### Crystals of space group R3: calculated formation energy, density and volume per atom

Using PBEsol as implemented in VASP, we computed the formation energy, density and volume per atom of 16 crystals of space group R3. The table below summarizes these values. The mean atomic mass in the table is not a calculated result, but follows directly from the chemical formula.

| crystal | formation energy (eV/atom) | density (g/cm³) | mean atomic mass (u) | volume per atom (Å³) |
|---|---|---|---|---|
| AlGaIn2Se6 | −0.54 | 5.76 | 80 | 23.1 |
| MgTiSb2S6 | −0.79 | 3.91 | 51 | 21.6 |
| GaIn5N6 | −0.11 | 6.84 | 61 | 14.7 |
| Ga3AsN2 | −0.22 | 5.90 | 52 | 14.6 |
| YScBi2O6 | −2.41 | 7.38 | 65 | 14.6 |
| Ru4Ge3C | 0.02 | 9.85 | 79 | 13.4 |
| Hf2ZnHgO6 | −2.46 | 9.63 | 72 | 12.4 |
| In2CdGeO6 | −1.58 | 7.04 | 51 | 12.1 |
| Ni3IrSi4 | −0.56 | 8.51 | 60 | 11.7 |
| Co3PdSi3Ge | −0.51 | 7.80 | 55 | 11.7 |
| YSc2AlO6 | −3.44 | 4.39 | 30 | 11.4 |
| TiMn2SnO6 | −2.01 | 5.51 | 37 | 11.2 |
| Fe4Si3Ge | −0.51 | 7.16 | 48 | 11.0 |
| TiCu2SnO6 | −1.57 | 6.07 | 39 | 10.7 |
| Li2HfTeO6 | −2.26 | 6.52 | 42 | 10.6 |
| Ga3InO6 | −1.86 | 6.69 | 42 | 10.4 |

The largest volume per atom in the table belongs to AlGaIn2Se6 (23.1 Å³), and the smallest belongs to Ga3InO6 (10.4 Å³). As a rule, though not without exceptions, a higher mean atomic mass goes along with a larger volume per atom in this set. Compare Hf2ZnHgO6 with MgTiSb2S6. The mean atomic mass is higher for Hf2ZnHgO6 (72 u against 51 u), but the volume per atom of Hf2ZnHgO6 is smaller (12.4 Å³ against 21.6 Å³). The comparison of Li2HfTeO6 with YSc2AlO6 departs from the tendency as well, since Li2HfTeO6 has the higher mean atomic mass, 42 u compared with 30 u, while its volume per atom is smaller, at 10.6 Å³ against 11.4 Å³. The mean volume per atom is 11.7 Å³ among the 8 crystals that contain oxygen and 15.2 Å³ among the rest.

Calculations of this kind do not show whether all of these crystals can be made, and some of them exist only on paper.